**Films that contain antimony: electron affinity, minimum direct gap and ionisation energy**

The table below lists the electron affinity, minimum direct gap and ionisation energy of 9 films that contain antimony, all calculated with HSE03 in VASP. These calculations start from structures that had already been relaxed with PBE.

```
crystal	crystal structure	film	electron affinity (eV)	minimum direct gap (eV)	ionisation energy (eV)
AlInSbAs(11-20)	R3m	4.4 Å	3.507	2.1	5.5
AlGa2SbP2(11-20)	P3m1	8.1 Å	3.914	1.7	5.3
GaInSb2(11-20)	P3m1	9.1 Å	3.718	1.4	5.0
B2SbP(11-20)	P3m1	3.5 Å	4.217	1.4	5.5
AlBSbAs(11-20)	R3m	7.8 Å	4.221	1.4	5.3
AlIn2Sb2As(11-20)	P3m1	9.0 Å	3.857	1.3	5.1
In3Sb2As(100)	Imm2	9.2 Å	3.801	1.2	5.0
GaIn2SbAs2(010)	Imm2	13.1 Å	3.949	0.9	4.8
Ba3Cd2Sb4(010)	C2/m	9.9 Å	3.327	0.4	3.5
```

Looking at the minimum direct gap, the extremes are AlInSbAs(11-20) at 2.1 eV and Ba3Cd2Sb4(010) at 0.4 eV. There is a general tendency for the minimum direct gap to be larger where the ionisation energy is higher, with some exceptions.

This does not hold for B2SbP(11-20) and AlGa2SbP2(11-20): the ionisation energy of B2SbP(11-20) is higher (5.5 eV compared with 5.3 eV), but its minimum direct gap is smaller, 1.4 eV against 1.7 eV. Splitting the table, the 4 crystals that contain aluminium come to a mean minimum direct gap of 1.6 eV, and the others to 1.1 eV.